**Results for crystals of space group P3m1: mean nearest-neighbour distance, density and formation energy**

This table holds calculated values of mean nearest-neighbour distance, density and formation energy for 14 crystals of space group P3m1. The calculations used PBEsol and were run in GPAW. The mean atomic mass column is computed from the chemical formula alone.

```
crystal       mean nearest-neighbour distance (Å)  mean atomic mass (u)  density (g/cm³)  formation energy (eV/atom)
NbSi2C3                                    1.9302                  30.9            4.430                        0.03
Hg6Te3Se2S                                 2.6731                 148.0            7.887                       −0.18
Ni3Si5Bi                                   2.3400                  58.4            6.415                       −0.31
Nb2Mo2As3C                                 2.4394                  76.8            8.618                       −0.34
ScAlIn2As4                                 2.5612                  75.2            4.672                       −0.37
Zn6Te5Se                                   2.5746                  92.4            5.713                       −0.43
Cd2Pb2SeS3                                 2.6405                 101.8            5.742                       −0.46
Cd4Hg2Se5S                                 2.6115                 106.5            6.367                       −0.46
Al3As2P                                    2.4145                  43.6            3.275                       −0.47
CoNiIrSi6                                  2.3214                  53.2            6.472                       −0.52
Mg3Zn3Te5Se                                2.6404                  82.2            4.631                       −0.61
Nb2WCN2                                    2.1859                  68.3           10.769                       −0.92
ScZr2Hf2AlN2                               2.4473                  79.9            7.968                       −1.08
CsKSnF6                                    2.1952                  45.0            4.266                       −2.76
```

- The mean nearest-neighbour distance and the mean atomic mass tend to move together. Where the mean nearest-neighbour distance is larger, the mean atomic mass is mostly higher too.
- Compare Al3As2P and Nb2WCN2: the mean nearest-neighbour distance is 2.4145 Å for Al3As2P and 2.1859 Å for Nb2WCN2, while the mean atomic mass is 43.6 u and 68.3 u. Against the tendency, the mean atomic mass of Al3As2P is lower.
- Hg6Te3Se2S reaches the largest mean nearest-neighbour distance in the table (2.6731 Å), while NbSi2C3 has the smallest (1.9302 Å).